For 10 crystals with the rock-salt structure, the effective electron mass, density and mean nearest-neighbour distance given here come from rSCAN calculations run in GPAW 26.7.0. Mean atomic masses are taken from the formulas, not from the calculations.

| crystal | mean atomic mass (u) | electron mass (mₑ) | density (g/cm³) | mean nearest-neighbour distance (Å) |
|---|---|---|---|---|
| RbI | 106.2 | 0.3 | 3.480 | 3.70 |
| BaTe | 132.5 | 0.4 | 4.967 | 3.54 |
| CsF | 76.0 | 0.4 | 4.652 | 3.00 |
| CsCl | 84.2 | 0.4 | 3.263 | 3.50 |
| CsH | 67.0 | 0.5 | 3.453 | 3.18 |
| LiCl | 21.2 | 0.5 | 2.109 | 2.56 |
| RbF | 52.2 | 0.5 | 3.929 | 2.81 |
| RbH | 43.2 | 0.5 | 2.686 | 2.99 |
| KH | 20.1 | 0.5 | 1.512 | 2.80 |
| KF | 29.0 | 0.5 | 2.608 | 2.64 |

Where the mean nearest-neighbour distance is larger, the mean atomic mass is mostly higher too. Compare RbI with BaTe: the mean nearest-neighbour distance is 3.70 Å against 3.54 Å, while the mean atomic mass is 106.2 u against 132.5 u, so the mean atomic mass of RbI is lower despite its larger mean nearest-neighbour distance. The mean nearest-neighbour distance ranges from 2.56 Å for LiCl to 3.70 Å for RbI.